This entry holds the mean nearest-neighbour distance, surface energy and minimum direct gap of 9 films that contain potassium, as calculated with PBE in VASP.

```
crystal	crystal structure	film	mean nearest-neighbour distance (Å)	surface energy (J/m²)	minimum direct gap (eV)
CsKTe3(110)	Cmc2_1	6.9 Å	3.149	0.1	1.10
KLaTi2O6(100)	I-42m	8.3 Å	2.013	0.8	2.24
KSbO3(11-20)	R-3	5.5 Å	2.080	0.5	2.39
KLuS2(11-20)	R-3m	6.0 Å	2.748	0.7	1.91
KClO4(001)	Pnma	3.7 Å	1.695	0.1	5.40
K2S(111)	antifluorite	12.9 Å	3.228	0.2	2.15
K5BrCl4(11-20)	R-3m	6.8 Å	3.150	0.3	3.81
KMgAs(100)	P4/nmm	11.4 Å	2.916	0.5	0.87
KSbS2(001)	C2/c	14.8 Å	2.638	0.1	1.44
```

Across these crystals, the surface energy does not follow the mean nearest-neighbour distance in any obvious way.